For 13 films that contain barium, the mean nearest-neighbour distance and band gap were calculated with WC using SIESTA and are given below.

| crystal | crystal structure | film | mean nearest-neighbour distance (Å) | band gap (eV) |
|---|---|---|---|---|
| Ba2SnO4(001) | I4/mmm | 20.2 Å | 2.253 | 2.405 |
| BaO(001) | rock salt | 8.2 Å | 2.670 | 2.108 |
| BaSrTe2(110) | – | 10 Å, Sr at the surface | 3.272 | 2.086 |
| BaTe(110) | – | 10 Å, Ba at the surface | 3.352 | 2.034 |
| Ba2PbSe3(001) | – | 9 Å, Ba at the surface | 3.085 | 1.303 |
| BaPbTe2(110) | – | 10 Å, Pb at the surface | 3.216 | 0.827 |
| BaAgAs(11-20) | P6_3/mmc | 9.1 Å | 2.801 | 0.571 |
| BaCdTe2(110) | – | 10 Å, Cd at the surface | 3.077 | 0.413 |
| BaZn2Sn2(100) | – | 7 Å, Ba at the surface | 2.885 | 0.000 |
| BaCa(110) | CsCl type | 9.8 Å | 3.826 | 0.000 |
| Rb2BaZn6Sn6(100) | – | 7 Å, Rb at the surface | 2.887 | 0.000 |
| BaNa2Zn6Sn6(100) | – | 7 Å, Na at the surface | 2.853 | 0.000 |
| Cs2BaZn6Sn6(100) | – | 7 Å, Cs at the surface | 2.885 | 0.000 |

The mean nearest-neighbour distance and the band gap vary largely independently of each other in the table. Although the mean nearest-neighbour distance is almost equal for BaSrTe2(110) (3.272 Å) and BaPbTe2(110) (3.216 Å), the band gap differs markedly, being 2.086 eV and 0.827 eV respectively. The mean band gap is 0.000 eV among the 4 crystals that contain zinc and 1.305 eV among the others.